Magnesium vacancies compared by maximum atomic spin moment and defect formation energy

The table covers 6 magnesium vacancies. For each one it lists the maximum atomic spin moment and defect formation energy, as calculated in Quantum ESPRESSO with PBEsol.

```
crystal	crystal structure	defect	max. spin moment of an atom (μB)	defect formation energy (eV)
MgS	P6_3mc	Mg vacancy (site 1 of 2), cell of 31 atoms	0.4	3.2
CaMgO2	R-3m	Mg vacancy, cell of 27 atoms	0.2	8.2
MgGeN2	P3m1	Mg vacancy, cell of 35 atoms	0.4	6.2
Mg3ZnO4	R-3m	Mg vacancy (site 1 of 2), cell of 31 atoms	0.3	7.8
Mg4Se3S	Pm	Mg vacancy (site 4 of 4), cell of 31 atoms	0.3	5.3
Mg2SiGeO6	R3	Mg vacancy (site 1 of 2), cell of 39 atoms	0.2	8.7
```

A larger maximum atomic spin moment usually goes with a lower defect formation energy in this table. This is a tendency, and it has exceptions. The tendency does not hold everywhere. Take the Mg vacancy in MgGeN2 and the Mg vacancy in Mg4Se3S: the Mg vacancy in MgGeN2 has the larger maximum atomic spin moment, 0.4 μB against 0.3 μB, but its defect formation energy of 6.2 eV is higher than the 5.3 eV of the Mg vacancy in Mg4Se3S. We consider only neutral defects, with energies given for exchange of atoms with the pure elements.